Results for films that contain nitrogen: electron affinity and band gap

Here are 11 films that contain nitrogen with their electron affinity and band gap, calculated with LDA using Quantum ESPRESSO. Relaxation of the structures was done earlier, with PBE.

| crystal | crystal structure | film | electron affinity (eV) | band gap (eV) |
|---|---|---|---|---|
| Al2BN3(100) | Cmc2_1 | 13.4 Å | 2.35 | 2.9 |
| BN(11-20) | wurtzite | 7.7 Å | 3.10 | 3.8 |
| Si2CN4(100) | Aea2 | 13.8 Å | 3.21 | 3.6 |
| YN(001) | rock salt | 9.8 Å | 3.33 | 0.2 |
| Sc2GaN3(10-10) | P-3m1 | 8.2 Å | 3.84 | 0.8 |
| GaAlN2(11-20) | P3m1 | 9.5 Å | 3.92 | 2.2 |
| Ta3N5(001) | Cmcm | 20.7 Å | 4.03 | 1.1 |
| NbNO(110) | I4_1md | 7.0 Å | 4.86 | 1.8 |
| In2PN(11-20) | P3m1 | 7.8 Å | 4.92 | 0.6 |
| InN(110) | zinc blende | 8.9 Å | 5.15 | 0.4 |
| Ge3N4(0001) | P6_3/m | 4.7 Å | 6.13 | 0.3 |

Looking at electron affinity, Ge3N4(0001) comes out highest at 6.13 eV and Al2BN3(100) lowest at 2.35 eV. There is a tendency for a larger band gap to come with a smaller electron affinity. NbNO(110) and YN(001) go the other way. The band gap is 1.8 eV for NbNO(110) and 0.2 eV for YN(001), so larger for NbNO(110), but the electron affinity of NbNO(110) is larger, 4.86 eV against 3.33 eV.